Calculation setup: r2SCAN+rVV10, code VASP 6.6.1. The table gives net spin moments per atom for 9 crystals that contain nitrogen. Before these calculations, all crystal structures were relaxed with PBEsol. Unlike the other columns, mean atomic mass follows from the formula and was not calculated.

\begin{tabular}{lrrr}
\hline
crystal & structure & net moment per atom (μB) & mean atomic mass (u) \\
\hline
Fe4N & Pm-3m & 2.1 & 47.48 \\
Cr4C3N & Pm-3m & 1.0 & 32.25 \\
Zr4Cr3N7 & C2/m & 0.6 & 44.21 \\
Hf4NbCrN6 & P-3m1 & 0.2 & 78.58 \\
Mg4VN4 & P-43m & 0.1 & 22.69 \\
TiRuCN & P4/mmm & 0.1 & 43.74 \\
TiAlN2 & P3m1 & 0.1 & 25.72 \\
Ba3FeN3 & P6\_3/m & 0.0 & 72.84 \\
CrN & I4/mmm & 0.0 & 33.00 \\
\hline
\end{tabular}

Sorted by mean atomic mass, the net spin moment per atom values are scattered without a clear pattern.